### Films that contain barium: calculated work function, density of states near the Fermi level and mean nearest-neighbour distance

The table lists work function, density of states near the Fermi level and mean nearest-neighbour distance for 7 films that contain barium, all calculated at the PBE level with CP2K.

| crystal | crystal structure | film | work function (eV) | DOS within 0.2 eV of the Fermi level (states/eV per atom) | mean nearest-neighbour distance (Å) |
|---|---|---|---|---|---|
| BaRu2As2(101) | I4/mmm | 7.9 Å | 4.08 | 0.997 | 2.633 |
| Ba3Sr2Si5(001) | – | 10 Å, Sr at the surface | 2.99 | 0.572 | 2.870 |
| BaCr2As2(101) | I4/mmm | 7.8 Å | 3.84 | 0.539 | 2.651 |
| BaSr(010) | – | 13 Å, Ba at the surface | 2.38 | 1.230 | 4.131 |
| BaSi(001) | – | 10 Å, Ba at the surface | 2.44 | 0.678 | 2.883 |
| BaSr2Ca(010) | – | 13 Å, Ca at the surface | 2.39 | 1.360 | 4.036 |
| BaNi2As2(001) | C2/m | 11.9 Å | 4.19 | 0.690 | 2.524 |

Between BaSr(010) (2.38 eV) and BaNi2As2(001) (4.19 eV) lies the whole spread of work function in this table. Ranking by work function gives precisely the reverse of the ranking by mean nearest-neighbour distance. Mean work function: 4.04 eV for the 3 crystals that contain arsenic, 2.55 eV for all others.